Each row gives surface energy and density of states near the Fermi level for one of 17 films with (11-20) faces that contain sulfur. The numbers were calculated with PBEsol, using VASP 6.6.1.

| crystal | crystal structure | film | surface energy (J/m²) | DOS within 0.2 eV of the Fermi level (states/eV per atom) |
|---|---|---|---|---|
| TiS(11-20) | WC type | 9.7 Å | 2.00 | 0.892 |
| Cs2GeCS(11-20) | P-6m2 | 7.1 Å | -0.35 | 0.864 |
| CdCuS2(11-20) | P3m1 | 5.7 Å | 0.44 | 0.827 |
| Ti2SeS(11-20) | P-6m2 | 6.6 Å | 1.23 | 0.767 |
| LiNiSeS(11-20) | P3m1 | 5.2 Å | 0.71 | 0.711 |
| Ba2Ag2CS(11-20) | P-6m2 | 6.4 Å | 0.58 | 0.599 |
| TaInS2(11-20) | P-6m2 | 8.2 Å | 1.32 | 0.559 |
| Ta2CS(11-20) | R-3m | 4.9 Å | 2.15 | 0.528 |
| PdS(11-20) | NiAs type | 10.8 Å | 0.59 | 0.516 |
| LiNiSO(11-20) | R3m | 6.1 Å | 0.86 | 0.516 |
| ZnCuS2(11-20) | P3m1 | 7.3 Å | 0.53 | 0.476 |
| Zr2CS(11-20) | P6_3/mmc | 5.1 Å | 2.42 | 0.470 |
| NaMoSO(11-20) | R3m | 4.6 Å | 0.53 | 0.467 |
| In3TeSeS(11-20) | P3m1 | 8.3 Å | 0.30 | 0.355 |
| Cd3Se2S(11-20) | P-3m1 | 5.9 Å | 0.71 | 0.344 |
| Ti2S2O(11-20) | P-6m2 | 10.0 Å | 0.91 | 0.320 |
| GaCuSO(11-20) | P3m1 | 5.2 Å | 0.23 | 0.188 |

We see no clear pattern between density of states near the Fermi level and surface energy in this set. Of all entries, TiS(11-20) has the highest density of states near the Fermi level, 0.892 states/eV per atom. GaCuSO(11-20) has the lowest one, 0.188 states/eV per atom. 4 crystals in the table contain oxygen. Their mean density of states near the Fermi level is 0.373 states/eV per atom, compared with 0.608 states/eV per atom for the remaining ones. Compare ZnCuS2(11-20) and Zr2CS(11-20). The density of states near the Fermi level is almost equal (0.476 states/eV per atom and 0.470 states/eV per atom). The surface energy is clearly different (0.53 J/m² and 2.42 J/m²).